# Computed minimum direct gaps for crystals of four elements

Using ABINIT 10.8.3 at the PBEsol level, the minimum direct gaps were worked out for 9 crystals of four elements, as the table shows. Unlike the other columns, the mean atomic mass required no calculation beyond the formula.

| crystal | structure | minimum direct gap (eV) | mean atomic mass (u) |
|---|---|---|---|
| GaCd2AgTe4 | I-42m | 0.442 | 114.10 |
| Ga2InB2P5 | I-4m2 | 0.360 | 43.08 |
| Li2AlGaO4 | Pc | 4.067 | 21.82 |
| ScGaIn2N4 | R-3m | 1.273 | 50.04 |
| CsRbClF | P4/mmm | 4.459 | 68.21 |
| YNbSi2O8 | I-4 | 2.800 | 30.50 |
| RbLiTa2O6 | Fm-3m | 2.129 | 55.03 |
| SrGaGeH | P3m1 | 0.429 | 57.75 |
| YSc2InN4 | Cmmm | 0.711 | 43.71 |

Across these crystals, the mean atomic mass and the minimum direct gap appeared to vary independently.